## Calculated values of net spin moment per atom and formation energy for crystals that contain platinum

The following table contains calculated net spin moment per atom and formation energy for 11 crystals that contain platinum. The calculations were done with PBE in VASP.

```json
[
  {"crystal": "La2CoPtSi2 (Pmmn)", "net moment per atom (μB)": 0.006, "formation energy (eV/atom)": -0.829},
  {"crystal": "CaMnAl3Pt6 (P6_3/mmc)", "net moment per atom (μB)": 0.000, "formation energy (eV/atom)": -0.746},
  {"crystal": "NbCoPtSi3 (Pmc2_1)", "net moment per atom (μB)": 0.000, "formation energy (eV/atom)": -0.506},
  {"crystal": "MnPtO2 (P4/mmm)", "net moment per atom (μB)": 0.000, "formation energy (eV/atom)": -0.418},
  {"crystal": "Mn3Pt3Rh6B5 (P-62m)", "net moment per atom (μB)": 0.788, "formation energy (eV/atom)": -0.303},
  {"crystal": "Mn2Fe2Ni3Pt9 (I4/mmm)", "net moment per atom (μB)": 1.212, "formation energy (eV/atom)": -0.274},
  {"crystal": "Co3PtSi2Ge2 (Amm2)", "net moment per atom (μB)": 0.185, "formation energy (eV/atom)": -0.262},
  {"crystal": "MnFeNi4Pt2 (P-4m2)", "net moment per atom (μB)": 1.245, "formation energy (eV/atom)": -0.210},
  {"crystal": "MnNi2Pt (Pmmm)", "net moment per atom (μB)": 1.235, "formation energy (eV/atom)": -0.122},
  {"crystal": "FeNi8Pt7 (Fmmm)", "net moment per atom (μB)": 0.665, "formation energy (eV/atom)": -0.110},
  {"crystal": "MnFe4Ni3Pt2 (P4mm)", "net moment per atom (μB)": 1.723, "formation energy (eV/atom)": -0.094}
]
```

The formation energy and the net spin moment per atom mostly rise together in this table: a higher formation energy usually goes with a larger net spin moment per atom. This does not hold for NbCoPtSi3 and La2CoPtSi2. Although the formation energy of NbCoPtSi3 is higher (-0.506 eV/atom compared with -0.829 eV/atom), its net spin moment per atom of 0.000 μB is smaller than the 0.006 μB of La2CoPtSi2.